The table below lists the density of states near the Fermi level and distance to the site's neighbours of 6 point defects in crystals that contain tungsten, all calculated with HSE06 in the unnamed code.

| crystal | crystal structure | defect | DOS within 0.4 eV of the Fermi level (states/eV per atom) | mean distance to neighbours (Å) |
|---|---|---|---|---|
| Ta2NbW5 | P2/m | 25% Hf | 0.6 | 2.8135 |
| WMo | CsCl type | 6.25% Pb | 0.3 | 2.8343 |
| W | bcc | Ce-doped, cell of 32 atoms | 0.3 | 2.7794 |
| W2N3 | – | O-doped, sheet, cell of 35 atoms | 0.2 | 2.0551 |
| WMoSi2Ge2 | Amm2 | Zr-doped, cell of 36 atoms | 0.2 | 2.7098 |
| WSi2 | I4/mmm | Bi-doped, cell of 48 atoms | 0.1 | 2.7330 |

As a rule of thumb, the distance to the site's neighbours follows the density of states near the Fermi level here. A crystal whose density of states near the Fermi level is higher mostly has a distance to the site's neighbours that is larger. The tendency does not hold everywhere. Compared with Bi-doped WSi2, O-doped W2N3 has a higher density of states near the Fermi level (0.2 states/eV per atom against 0.1 states/eV per atom) but a smaller distance to the site's neighbours (2.0551 Å against 2.7330 Å). The largest distance to the site's neighbours belongs to WMo with 6.25% Pb (2.8343 Å), while O-doped W2N3 has the smallest (2.0551 Å).